# Table: band gap and mean nearest-neighbour distance for single layers

The table below lists the band gap and mean nearest-neighbour distance of 11 single layers, all calculated with PBE in GPAW.

| crystal | band gap (eV) | mean nearest-neighbour distance (Å) |
|---|---|---|
| GeSn2SeS5 | 1.108 | 2.4981 |
| GeSn2Se3S3 | 0.699 | 2.5445 |
| Sc3BiTeSe2S3 | 0.977 | 2.6328 |
| Ta2PdTe3Se3 | 0.000 | 2.6078 |
| ReWTe4 | 0.000 | 2.7051 |
| ZrHfP2Br2 | 0.000 | 2.6194 |
| Hf2BrN2F | 2.472 | 2.2967 |
| SnPbCl4 | 2.478 | 2.8971 |
| Pt3Te2 | 0.000 | 2.6555 |
| NiS | 0.000 | 2.2153 |
| Ga4In4Te4Se3S | 1.523 | 2.6446 |

Although ZrHfP2Br2 and Ga4In4Te4Se3S are close in mean nearest-neighbour distance (2.6194 Å and 2.6446 Å), they are well apart in band gap (0.000 eV and 1.523 eV). Plotting the band gap against the mean nearest-neighbour distance for this set gives no clear pattern.